## Table of formation energy, density and volume per atom for crystals of space group P6_3/mmc that contain sulfur

This table collects calculated formation energy, density and volume per atom for 8 crystals of space group P6_3/mmc that contain sulfur, obtained with LDA in the unnamed code. Values of mean atomic mass follow from each formula and are not outputs of the calculations. LDA usually underestimates volumes slightly, so the resulting densities are slightly too high.

| crystal | formation energy (eV/atom) | density (g/cm³) | volume per atom (Å³) | mean atomic mass (u) |
|---|---|---|---|---|
| NbPbS2 | -1.073 | 7.3 | 20.9 | 91.1 |
| BaNbS3 | -1.674 | 5.0 | 21.7 | 65.3 |
| BaZrS3 | -1.942 | 4.6 | 23.5 | 64.9 |
| BaTaS3 | -1.684 | 6.3 | 21.7 | 82.9 |
| TaPbS2 | -1.041 | 9.0 | 20.8 | 113.1 |
| PbSbS2 | -0.159 | 6.4 | 25.6 | 98.3 |
| BaTiS3 | -1.867 | 4.4 | 21.1 | 56.3 |
| BaVS3 | -1.567 | 4.7 | 20.1 | 56.9 |

Of all entries, TaPbS2 has the highest density, 9.0 g/cm³, and BaTiS3 the lowest, 4.4 g/cm³. In this table, mean atomic mass and density tend to rise together. Against this tendency, BaZrS3 combines a higher mean atomic mass than BaVS3 (64.9 u against 56.9 u) with a density that is lower (4.6 g/cm³ against 4.7 g/cm³). The 3 crystals that contain lead have a mean density of 7.6 g/cm³, the others a mean of 5.0 g/cm³.